Computed density and volume per atom of crystals of space group P6_3/mmc

The table below lists the density and volume per atom of 13 crystals of space group P6_3/mmc, calculated with PET-OMat-S+D3(BJ) in UPET 0.3.1. For clarity, the mean atomic mass is derived from the formula and is not a calculated result.

```json
[
  {"crystal": "SiC", "density (g/cm³)": 2.214, "volume per atom (Å³)": 15.0, "mean atomic mass (u)": 20.0},
  {"crystal": "GeC", "density (g/cm³)": 3.839, "volume per atom (Å³)": 18.3, "mean atomic mass (u)": 42.3},
  {"crystal": "CaReH9", "density (g/cm³)": 4.458, "volume per atom (Å³)": 8.0, "mean atomic mass (u)": 21.4},
  {"crystal": "MoS2", "density (g/cm³)": 5.068, "volume per atom (Å³)": 17.5, "mean atomic mass (u)": 53.4},
  {"crystal": "SnC", "density (g/cm³)": 5.125, "volume per atom (Å³)": 21.2, "mean atomic mass (u)": 65.4},
  {"crystal": "BaMnO3", "density (g/cm³)": 5.671, "volume per atom (Å³)": 14.1, "mean atomic mass (u)": 48.1},
  {"crystal": "InTe", "density (g/cm³)": 5.681, "volume per atom (Å³)": 35.4, "mean atomic mass (u)": 121.2},
  {"crystal": "WMo3S8", "density (g/cm³)": 5.746, "volume per atom (Å³)": 17.5, "mean atomic mass (u)": 60.7},
  {"crystal": "LiNbO2", "density (g/cm³)": 5.755, "volume per atom (Å³)": 9.5, "mean atomic mass (u)": 33.0},
  {"crystal": "NaBiO2", "density (g/cm³)": 5.782, "volume per atom (Å³)": 19.0, "mean atomic mass (u)": 66.0},
  {"crystal": "KHgSb", "density (g/cm³)": 5.941, "volume per atom (Å³)": 33.7, "mean atomic mass (u)": 120.5},
  {"crystal": "InAgO2", "density (g/cm³)": 7.053, "volume per atom (Å³)": 15.0, "mean atomic mass (u)": 63.7},
  {"crystal": "InBiO2", "density (g/cm³)": 7.755, "volume per atom (Å³)": 19.0, "mean atomic mass (u)": 88.9}
]
```

The volume per atom ranges from 8.0 Å³ for CaReH9 to 35.4 Å³ for InTe. The volume per atom and the mean atomic mass broadly rise together. Crystals with a larger volume per atom mostly also have a higher mean atomic mass. An exception is GeC: its volume per atom (18.3 Å³) is larger than that of InAgO2 (15.0 Å³), yet its mean atomic mass (42.3 u) is lower than that of InAgO2 (63.7 u). For SiC 15.0 Å³, GeC 18.3 Å³, SnC 21.2 Å³, with one element exchanged down the periodic table, the volume per atom increases monotonically.